For 7 crystals of space group Fm-3m that contain boron, the maximum atomic spin moment and lattice parameter a below were calculated with PBE in VASP 6.6.1.

```
crystal      max. spin moment of an atom (μB)   a (Å)
Co21Ge2B6                                1.71  10.437
Al3Ni20B6                                0.00  10.464
Ti2Ni21B6                                0.00  10.468
Hf2Ni21B6                                0.00  10.559
Zr2Ni21B6                                0.00  10.576
MgAl2Fe20B6                              2.16  10.655
In3Co20B6                                1.22  10.657
```

Knowing the lattice parameter a of a crystal in this table says little about its maximum atomic spin moment. Series with one element replaced down its group: Ti2Ni21B6 10.468 Å, Zr2Ni21B6 10.576 Å, Hf2Ni21B6 10.559 Å. The lattice parameter a does not change monotonically. The largest lattice parameter a belongs to In3Co20B6, the smallest to Co21Ge2B6.